This table holds calculated values of mean nearest-neighbour distance, transverse speed of sound and Young's modulus for 17 crystals of space group Pm-3m. The calculations used PET-OMat-S and were run in UPET. No calculation was needed for the mean atomic mass, which follows from the formula.

```
crystal      mean nearest-neighbour distance (Å)  transverse speed of sound (km/s)  mean atomic mass (u)  Young's modulus (GPa)
Na4Li8Hg3Pb                               2.9951                             1.333                    60                     22
Pb4Te3S                                   3.2260                             1.633                   155                     53
Sn4TeS3                                   3.0074                             2.044                    87                     59
Sb                                        3.0945                             2.039                   122                     67
Li8SeS3                                   2.4912                             3.871                    19                     71
Mg3PCl3                                   2.6203                             3.844                    30                     88
Ca3SeC                                    2.6799                             3.821                    42                     98
Cd3CoO4                                   2.3451                             2.462                    58                    121
Sc3PbB                                    2.5358                             3.464                    71                    161
Ca3TaO4                                   2.3491                             3.310                    46                    163
Sc3InN                                    2.4216                             4.128                    53                    198
ZnCo3N                                    2.0271                             3.436                    51                    246
Mn4N                                      2.0287                             4.061                    47                    302
AlFe3C                                    2.0221                             4.458                    41                    327
Zr3TiN4                                   2.2644                             4.389                    47                    330
Hf4CN3                                    2.2818                             3.435                    96                    393
Ta3MoC4                                   2.2258                             3.741                    86                    458
```

Of all entries, AlFe3C has the highest transverse speed of sound, 4.458 km/s, and Na4Li8Hg3Pb the lowest, 1.333 km/s. Crystals with a higher transverse speed of sound mostly have a lower mean atomic mass. Compare Sc3InN and Ca3SeC: the transverse speed of sound is 4.128 km/s for Sc3InN and 3.821 km/s for Ca3SeC, while the mean atomic mass is 53 u and 42 u. Against the tendency, the mean atomic mass of Sc3InN is higher.